The table lists 6 crystals that contain selenium together with their Young's modulus, transverse speed of sound and band gap. All values were calculated with r2SCAN in VASP.

```
crystal     structure  Young's modulus (GPa)  transverse speed of sound (km/s)  band gap (eV)
ZrCdCu2Se4      I-42m                  38.68                               1.6            1.0
PdSe2            Pa-3                  44.27                               1.5            0.0
Mg3SeS2          Imm2                  54.73                               2.9            3.6
NbCu3Se4        I-42m                  44.29                               1.7            0.3
PtSe        rock salt                 106.11                               1.8            0.0
Mg2HgSeS2        P3m1                  47.73                               2.0            1.1
```

Sorting the rows by band gap reveals a pattern. Crystals whose band gap is larger tend to have a transverse speed of sound that is higher, though not in every case. The tendency does not hold everywhere. Take ZrCdCu2Se4 and PtSe. The band gap of ZrCdCu2Se4 is 1.0 eV and that of PtSe is 0.0 eV, so ZrCdCu2Se4 has the larger band gap. Even so, the transverse speed of sound of ZrCdCu2Se4 is lower than that of PtSe, 1.6 km/s compared with 1.8 km/s.